The data cover 7 films with (0001) faces that contain silver. For each one the table gives the surface energy and work function. We calculated them with PBEsol, using GPAW 26.7.0.

| crystal | crystal structure | film | surface energy (J/m²) | work function (eV) |
|---|---|---|---|---|
| Li2AgP(0001) | P6_3/mmc | 15.2 Å | 0.49 | 2.0 |
| Li3Ag(0001) | P6_3/mmc | 11.6 Å | 0.72 | 3.5 |
| Mg3Ag(0001) | P6_3/mmc | 9.7 Å | 0.80 | 4.1 |
| In3Ag2(0001) | P-3m1 | 11.7 Å | 0.58 | 4.1 |
| CdAg3(0001) | P6_3/mmc | 7.1 Å | 0.93 | 4.5 |
| Ag(0001) | hcp | 11.8 Å | 0.98 | 4.7 |
| Ag3Au(0001) | P6_3/mmc | 9.4 Å | 0.96 | 4.7 |

Crystals with a higher surface energy mostly have a larger work function as well. There are exceptions. One exception is Li3Ag(0001). It has a higher surface energy than In3Ag2(0001) (0.72 J/m² against 0.58 J/m²), but its work function is smaller (3.5 eV against 4.1 eV). The surface energy is highest for Ag(0001) and lowest for Li2AgP(0001). The values are 0.98 J/m² and 0.49 J/m².